The minimum direct gaps of 6 crystals of space group C2/m that contain nitrogen were calculated with HSE06 in VASP, and the results are collected in the following table. Prior to these calculations, all structures were relaxed with PBEsol. The mean atomic mass is not a result of the calculations but follows directly from the chemical formula.

```
crystal     mean atomic mass (u)  minimum direct gap (eV)
Y2ScInN4                    49.2                      2.4
Y2ScGaN4                    43.6                      2.4
Y2ScAlN4                    38.2                      2.3
Sc3Al2InN6                  32.3                      2.0
YScAlN3                     33.8                      1.5
Sc3Al2BN6                   23.6                      1.2
```

A higher mean atomic mass is, for most entries, accompanied by a larger minimum direct gap. Compared with Sc3Al2InN6, YScAlN3 combines a higher mean atomic mass (33.8 u versus 32.3 u) with a smaller minimum direct gap (1.5 eV versus 2.0 eV), contrary to the tendency stated above.